The following table gives calculated values of defect formation energy and density of states near the Fermi level for 9 tin vacancies in crystals that contain tin. All calculations used LDA and were run in VASP 6.6.1.

```
crystal    crystal structure                                                                                defect  defect formation energy (eV)  DOS within 0.4 eV of the Fermi level (states/eV per atom)
Cu3Ag3Sn2               Pmm2  Sn vacancy (site 1 of 2), −0.75% biaxial strain in the (100) plane, cell of 31 atoms                           1.4                                                       0.28
CuSnO2                    Pm                                            Sn vacancy (site 3 of 3), cell of 23 atoms                           3.3                                                       0.42
Si4GeSn3               P-43m                                                          Sn vacancy, cell of 31 atoms                           3.0                                                       0.24
SrAg2Sn2              I4/mmm                                                          Sn vacancy, cell of 24 atoms                           1.4                                                       0.43
CuSn               NiAs type                                                          Sn vacancy, cell of 31 atoms                           1.8                                                       0.33
Ge2Sn                   P3m1                                            Sn vacancy (site 2 of 2), cell of 23 atoms                           2.5                                                       0.30
SiGe2Sn                  R3m                                            Sn vacancy (site 1 of 2), cell of 31 atoms                           1.8                                                       0.24
Ta3SnS6             P6_3/mcm                                                          Sn vacancy, cell of 39 atoms                           1.2                                                       0.36
SiSn                    P3m1                                           Sn vacancy (next to 4 Sn), cell of 23 atoms                           1.0                                                       0.31
```

The 3 crystals that contain germanium have a mean density of states near the Fermi level of 0.26 states/eV per atom. The others have a mean of 0.35 states/eV per atom. Plotting the defect formation energy against the density of states near the Fermi level for these entries gives no recognizable trend.

The defects carry no charge. Atoms added or removed are exchanged with the pure elements.